Below, 7 crystals of space group P2 that contain oxygen are listed together with their band gap and mean nearest-neighbour distance. All values were computed in the unnamed code with PBE.

| crystal | band gap (eV) | mean nearest-neighbour distance (Å) |
|---|---|---|
| LuYTa2O8 | 4.2 | 1.9839 |
| HfTi2MoO8 | 0.0 | 1.9674 |
| YScTa2O8 | 4.2 | 1.9770 |
| In3Ag5O4 | 0.0 | 2.1368 |
| Sc2TaNbO8 | 3.6 | 1.9589 |
| WSn3O8 | 0.6 | 1.9948 |
| LuScTaNbO8 | 3.7 | 1.9688 |

Within this set, the mean nearest-neighbour distance gives no useful indication of the band gap. Although the mean nearest-neighbour distance of HfTi2MoO8, 1.9674 Å, is almost equal to that of LuScTaNbO8, 1.9688 Å, their band gaps differ clearly, at 0.0 eV and 3.7 eV.

It is usual for PBE to give band gaps smaller than those measured.